For 9 crystals of space group Cm that contain antimony I calculated the Young's modulus and bulk modulus with MACE-MPA-0, running the calculations in MACE. The results are in the table that follows.

| crystal | Young's modulus (GPa) | bulk modulus (GPa) |
|---|---|---|
| Ga2In4Sb2AsP3 | 63.7 | 54.7 |
| Mn2CuAuSb2 | 46.0 | 63.5 |
| Ga3BiSbP | 64.2 | 51.3 |
| Al2InSb2As | 59.0 | 50.0 |
| Al2Ga4SbAs2P3 | 92.9 | 74.3 |
| WMoSb2P2 | 145.3 | 122.8 |
| Na4Mg4SbP3 | 35.3 | 26.5 |
| Al2GaSb3As4P2 | 55.4 | 52.6 |
| Al4SbAs3 | 82.9 | 71.3 |

A higher Young's modulus usually goes with a higher bulk modulus here. Compare Ga3BiSbP with Mn2CuAuSb2. Although Ga3BiSbP has the higher Young's modulus, 64.2 GPa against 46.0 GPa, its bulk modulus of 51.3 GPa is lower than that of Mn2CuAuSb2, 63.5 GPa.

Whether all of these crystals can be made is not something these calculations reveal, and some exist only on paper.